The table below lists the lattice parameter a, transverse speed of sound and effective electron mass of 6 crystals of space group Fm-3m that contain oxygen, all calculated with r2SCAN in the unnamed plane-wave code.

| crystal | a (Å) | transverse speed of sound (km/s) | electron mass (mₑ) |
|---|---|---|---|
| Zn6SnO8 | 8.61 | 3.09 | 0.23 |
| Sr2HfPbO6 | 8.34 | 3.28 | 0.34 |
| SrCaTi2O6 | 7.76 | 5.14 | 0.59 |
| KLaTi2O6 | 7.80 | 4.77 | 0.60 |
| BaSrTi2O6 | 7.90 | 4.64 | 0.62 |
| LiRePb2O6 | 7.92 | 2.13 | 0.75 |

There is a general tendency for the lattice parameter a to be smaller in crystals whose transverse speed of sound is higher. Counterexample: Zn6SnO8, transverse speed of sound 3.09 km/s, lattice parameter an 8.61 Å, against LiRePb2O6, transverse speed of sound 2.13 km/s, lattice parameter a 7.92 Å. The transverse speed of sound is higher for Zn6SnO8, the lattice parameter a larger. Of all entries, Zn6SnO8 has the largest lattice parameter a at 8.61 Å, and SrCaTi2O6 has the smallest lattice parameter a at 7.76 Å.